Here we consider 16 crystals that contain cobalt and report their volume per atom and formation energy, which were calculated at the MACE-MPA-0 level with MACE.

```
crystal         structure  volume per atom (Å³)  formation energy (eV/atom)
Co3Ir                Cmmm                12.055                        0.05
Co4NiSi10            I4/m                13.030                       -0.48
CoNiSeS              P3m1                14.235                       -0.21
HfCoPtSi2           I-4m2                14.553                       -0.79
Co2Ge            P6_3/mmc                11.662                       -0.10
FeCoNi2B4              Cm                 7.882                       -0.28
AlCo                 P3m1                12.867                       -0.07
MnCoPd2                Cm                14.265                       -0.03
Al8CoNi4Rh           P2/m                13.492                       -0.66
HfTi2Co3SiGe2          Pm                14.037                       -0.67
Co2NiCu2              R3m                11.336                        0.02
Co5Rh                Pmm2                11.608                        0.03
VCo3           Cu3Au type                10.997                       -0.17
Al2Ga3Co5            R-3m                11.796                       -0.42
HfCo2Si2           I4/mmm                13.492                       -0.76
Co4CuPd            P4/mmm                14.998                        0.72
```

For these crystals, the volume per atom and the formation energy appear to vary independently of one another. Although the volume per atom of MnCoPd2 (14.265 Å³) is close to that of HfTi2Co3SiGe2 (14.037 Å³), the formation energy is quite different: -0.03 eV/atom for MnCoPd2 against -0.67 eV/atom for HfTi2Co3SiGe2. The mean volume per atom is 14.027 Å³ among the 3 crystals that contain hafnium and 12.325 Å³ among the remaining ones. At one end of the range stands Co4CuPd, with a volume per atom of 14.998 Å³, and at the other FeCoNi2B4, with 7.882 Å³.